**Table of elastic constant C11, elastic constant C12 and lattice parameter a for crystals of the Cu3Au type**

This table gives calculated values of the elastic constant C11, elastic constant C12 and lattice parameter a for 9 crystals of the Cu3Au type. The calculations were carried out with PET-MAD-S 1.6 in UPET 0.3.1.

```
crystal  C11 (GPa)  C12 (GPa)   a (Å)
Al3Ir       234.86     101.66  3.8448
TiAl3       166.58      60.67  3.9588
LaPd3       162.24      76.84  4.1980
ZrZn3       152.76      78.80  4.0324
ZrCd3        78.90      67.86  4.3834
ZrHg3        76.17      76.89  4.4194
LaSn3        68.63      37.48  4.7723
LaBi3        54.29      60.94  4.9865
CaBi3        50.16      47.74  4.9668
```

Among the crystals in the table, LaBi3 has the largest lattice parameter a, at 4.9865 Å, and Al3Ir the smallest, at 3.8448 Å. Crystals with a higher elastic constant C11 tend to have a smaller lattice parameter a, although the relation is not strict. Not every pair follows this rule. With 162.24 GPa against 152.76 GPa, LaPd3 has a higher elastic constant C11 than ZrZn3, but its lattice parameter a is larger: 4.1980 Å compared with 4.0324 Å. Of the crystals listed, 3 contain lanthanum. Their mean lattice parameter a is 4.6523 Å, while the mean for all others is 4.2676 Å.